Crystals of space group Fm-3m that contain oxygen: calculated minimum direct gap and lattice parameter a

Calculated values of the minimum direct gap and lattice parameter a for 6 crystals of space group Fm-3m that contain oxygen are summarized below. The calculations used OFR2 as implemented in VASP 6.6.1. The column for the mean atomic mass is derived from the formula rather than from the calculations.

| crystal | minimum direct gap (eV) | a (Å) | mean atomic mass (u) |
|---|---|---|---|
| Ba2HfTiO6 | 2.574 | 8.12 | 60 |
| Ba2ScTaO6 | 3.203 | 8.21 | 60 |
| Ba2TiSnO6 | 3.115 | 8.10 | 54 |
| Sr2TaAlO6 | 3.686 | 7.78 | 48 |
| Sr2NbAlO6 | 3.094 | 7.77 | 39 |
| Sr2VAlO6 | 1.417 | 7.58 | 35 |

The values of the lattice parameter a span a range between Sr2VAlO6, at 7.58 Å, and Ba2ScTaO6, at 8.21 Å. The lattice parameter a and the mean atomic mass broadly rise together: a larger lattice parameter a usually goes with a higher mean atomic mass. Taking only the 3 crystals that contain strontium, the mean lattice parameter a comes to 7.71 Å. Over all other entries it is 8.14 Å.